This record gives calculated density of states near the Fermi level and Fermi velocity for 11 crystals that contain lithium. The calculations were run in FLEUR with WC. All calculations used structures previously relaxed at the PBE level. The mean atomic mass listed was obtained from the formula of each crystal.

| crystal | structure | mean atomic mass (u) | DOS within 0.2 eV of the Fermi level (states/eV per atom) | mean Fermi velocity (×10⁵ m/s) |
|---|---|---|---|---|
| LiAl | Fd-3m | 17 | 0.18 | 5.539 |
| LiMgSb | half-Heusler | 51 | 0.20 | 5.794 |
| LiTlPd2 | I4/mmm | 106 | 0.25 | 9.653 |
| LiMgBi | half-Heusler | 80 | 0.26 | 6.363 |
| LiHg | CsCl type | 104 | 0.31 | 11.630 |
| LiZn | Fd-3m | 36 | 0.32 | 9.894 |
| LiZn2Tl | I4/mmm | 86 | 0.32 | 10.889 |
| LiCd | Fd-3m | 60 | 0.34 | 10.033 |
| Li2LaSn | Heusler | 68 | 0.37 | 6.160 |
| LiZn2Ru | Heusler | 60 | 0.47 | 5.004 |
| LiNiO2 | R-3m | 24 | 0.61 | 1.592 |

The density of states near the Fermi level did not follow the Fermi velocity in any evident way. The density of states near the Fermi level ranged from 0.18 states/eV per atom for LiAl to 0.61 states/eV per atom for LiNiO2.